We start with 8 crystals of space group Pmmm. Their maximum atomic spin moments were calculated with PBE+U in GPAW, and the table shows the results. Keep in mind that a different method, PBEsol, was used to relax the crystal structures before these calculations were done. Unlike the other columns, the mean atomic mass needs no calculation of this kind, since it is fixed by the formula.

```
crystal    mean atomic mass (u)  max. spin moment of an atom (μB)
HfV3O8                     38.3                             1.064
HfNbV2O8                   41.8                             1.560
Ta2NbVS8                   63.5                             1.797
HfNb2VO8                   45.3                             1.843
Ta2NbVO8                   52.8                             1.873
Ta2NbVSe8                  94.8                             1.985
CdFePb2O4                  80.8                             3.536
CaFePb2O4                  71.8                             3.562
```

At one end of the range is CaFePb2O4, whose maximum atomic spin moment is largest in the table at 3.562 μB, and at the other end is HfV3O8, whose maximum atomic spin moment is smallest, at 1.064 μB. The mean atomic mass follows the maximum atomic spin moment fairly well here. In most pairs of crystals, the one with the larger maximum atomic spin moment also has the higher mean atomic mass. One exception is worth pointing out: CaFePb2O4 has a larger maximum atomic spin moment than Ta2NbVSe8 (3.562 μB against 1.985 μB), but its mean atomic mass is lower, 71.8 u compared with 94.8 u. Taking the mean maximum atomic spin moment of the 3 crystals that contain hafnium gives 1.489 μB, and the same mean for all the others gives 2.551 μB. The series Ta2NbVO8 1.873 μB, Ta2NbVS8 1.797 μB, Ta2NbVSe8 1.985 μB shows no steady group trend: as the element that changes moves down its group, the maximum atomic spin moment goes up at some steps and down at others.